### Calculated minimum optical phonon frequency and density of states near the Fermi level of crystals of three elements

The table below lists the minimum optical phonon frequency and density of states near the Fermi level of 13 crystals of three elements, as calculated with PBEsol in GPAW.

| crystal | min. optical phonon at Γ (cm⁻¹) | DOS within 0.2 eV of the Fermi level (states/eV per atom) |
|---|---|---|
| InAuAs2 (P4/mmm) | -78.56 | 0.5 |
| Ga2AsCl (Pmn2_1) | 42.78 | 0.1 |
| Li4TiNb3 (Im-3m) | 62.15 | 0.5 |
| BeGeAs2 (P3m1) | 62.85 | 0.1 |
| Co2IN (P-4m2) | 68.73 | 1.2 |
| TaRuN (P4/nmm) | 70.61 | 0.7 |
| TaNbGa6 (P4/mmm) | 84.65 | 0.2 |
| Al4CuRu (R-3m) | 93.42 | 0.4 |
| CaLiZn2 (F-43m) | 104.59 | 0.6 |
| LaRu2Ge2 (I4/mmm) | 106.73 | 0.5 |
| Al2NiCu (P-6m2) | 116.23 | 0.4 |
| Li2MgPb (Heusler) | 131.13 | 0.2 |
| NbAl2Ru (I-4m2) | 139.82 | 0.5 |

- Among the crystals in the table, NbAl2Ru has the highest minimum optical phonon frequency, at 139.82 cm⁻¹, while InAuAs2 has the lowest, at -78.56 cm⁻¹.
- Knowing the minimum optical phonon frequency of a crystal in the table gives little indication of its density of states near the Fermi level.
- A mean minimum optical phonon frequency of 9.02 cm⁻¹ is found for the 3 entries that contain arsenic, against 97.81 cm⁻¹ for the rest of the table.

By the usual convention, the table reports imaginary phonon frequencies as negative values, so any negative entry marks the structure as unstable in this form.